Band gaps across crystals of space group R3m that contain bromine

Below are band gaps of 10 crystals of space group R3m that contain bromine. None of the values is measured. They were computed in GPAW 26.7.0 with PBE. All crystal structures come from an earlier relaxation with PBEsol. Mean atomic mass is derived from the formula. It is not an output of the calculations.

| crystal | mean atomic mass (u) | band gap (eV) |
|---|---|---|
| HgPbAsBr | 140.65 | 1.03 |
| Cs2WI3Br3 | 118.90 | 0.00 |
| CdHgAsBr | 116.96 | 0.00 |
| Cs2TeI3Br3 | 112.65 | 1.61 |
| Cs2SeI3Br3 | 107.24 | 1.11 |
| Ag2IBr | 105.64 | 1.02 |
| CsRbSI3Br3 | 96.76 | 0.68 |
| Cs2TiBr3Cl3 | 73.31 | 1.67 |
| NiAgPBr | 69.36 | 0.00 |
| NaAlBrN | 35.97 | 0.00 |

A mean band gap of 1.01 eV holds for the 5 crystals that contain caesium. The remaining ones average 0.41 eV. Knowing the band gap of a crystal here says little about its mean atomic mass.

Band gaps from PBE are typically too small compared with measurement.